### Computed maximum zone-centre phonon frequency without LO shift and Young's modulus of selected crystals that contain niobium

The table below lists the maximum zone-centre phonon frequency without LO shift and Young's modulus of 14 crystals that contain niobium. All values were calculated with PBEsol in Quantum ESPRESSO 7.5.

| crystal | structure | max. phonon at Γ, no LO shift (cm⁻¹) | Young's modulus (GPa) |
|---|---|---|---|
| Ta2NbN3 | P-6m2 | 628 | 603.17 |
| KNbO3 | cubic perovskite | 487 | 298.77 |
| NbMo3 | P4/mmm | 274 | 293.99 |
| NbP | NiAs type | 396 | 289.54 |
| NbC | WC type | 515 | 282.02 |
| Nb3Os | Pm-3n | 305 | 254.72 |
| NbRh | P4/mmm | 223 | 240.99 |
| NbZn3 | Cu3Au type | 252 | 208.26 |
| NbRhGe | half-Heusler | 246 | 198.50 |
| YNbO4 | P2/c | 796 | 182.91 |
| BaNb2PbO6 | Fm-3m | 718 | 178.32 |
| KNbS2 | P6_3/mmc | 415 | 124.84 |
| Ca2ScNbO6 | Pmm2 | 794 | 119.60 |
| NbAg3S4 | P-43m | 387 | 37.73 |

The Young's modulus is highest for Ta2NbN3 (603.17 GPa) and lowest for NbAg3S4 (37.73 GPa). The maximum zone-centre phonon frequency without LO shift and the Young's modulus do not appear to be related in any clear way for these crystals.